# Crystals that contain selenium and their calculated density and volume per atom

We calculated the density and volume per atom of 15 crystals that contain selenium with PET-OMat-S+D3(BJ) as implemented in UPET, and the table that follows reports the values obtained.

```
crystal	structure	density (g/cm³)	volume per atom (Å³)
WSe2	P6_3mc	9.5	20.000
ReSeS	P-1	8.6	19.163
WMoSe4	P-6m2	8.3	19.887
W2SeS3	Pmn2_1	8.3	18.208
MoTeSe	R3m	7.7	21.687
Zr3HfSe8	Pmm2	5.8	25.711
In2Se3	Cmc2_1	5.7	27.090
GaInTeSe	P3m1	5.5	29.697
As2Se3	Pnma	5.4	23.667
Cd4Se3S	Pmm2	5.4	27.774
SnSeS	P2_1/m	5.2	24.346
AlInSe2	Cm	4.9	25.303
Sn4SeS7	Cm	4.7	23.115
RbKSe3	Cm	3.8	31.251
Cs2Cd3As2Se	P6/mmm	2.8	62.140
```

Of all the crystals listed, Cs2Cd3As2Se shows the largest volume per atom (62.140 Å³) and W2SeS3 the smallest (18.208 Å³). The volume per atom and the density broadly move in opposite directions, so that crystals whose volume per atom is larger usually have a lower density. An exception to the trend appears when In2Se3 is compared with Sn4SeS7. The volume per atom of In2Se3, 27.090 Å³, is larger than that of Sn4SeS7, 23.115 Å³, and still its density is higher, 5.7 g/cm³ against 4.7 g/cm³. For In2Se3, the volume per atom is larger than for Sn4SeS7, yet the density is higher. The reason lies in the mean atomic mass: 93 u for In2Se3 against 65 u for Sn4SeS7. Because density is this mass divided by the volume per atom, the heavier atoms decide the comparison.